**Results for point defects in crystals that contain bromine: calculated gap between filled and empty levels and maximum atomic spin moment**

Calculations with PBE in SIESTA 5.4.2 provided the gap between filled and empty levels and maximum atomic spin moment of 6 point defects in crystals that contain bromine, which are presented in the following table. The calculations were performed on structures that had been relaxed with PBEsol beforehand.

```
crystal    crystal structure                             defect  gap between filled and empty levels (eV)  max. spin moment of an atom (μB)
Hg3Te2Br2              I2_13         Sb-doped, cell of 28 atoms                                      0.18                              0.38
Sb2S2IBr                   –                      25% Se, sheet                                      0.03                              0.29
CrAsBr                   R3m   C interstitial, cell of 25 atoms                                      0.08                              2.73
RbBr               rock salt       Rb vacancy, cell of 31 atoms                                      0.00                              0.12
Ba2BrClF2               P4mm   H interstitial, cell of 25 atoms                                      1.71                              0.69
CsBr               CsCl type  Br interstitial, cell of 33 atoms                                      0.45                              0.39
```

The largest maximum atomic spin moment in the table belongs to the C interstitial in CrAsBr, with 2.73 μB. At the other end of the range lies the Rb vacancy in RbBr, with 0.12 μB. For most pairs of crystals in the table, the one with the larger maximum atomic spin moment also has the larger gap between filled and empty levels. The C interstitial in CrAsBr and the Br interstitial in CsBr go against this tendency. The C interstitial in CrAsBr has the larger maximum atomic spin moment of the two (2.73 μB against 0.39 μB). Yet its gap between filled and empty levels is smaller: 0.08 eV against 0.45 eV.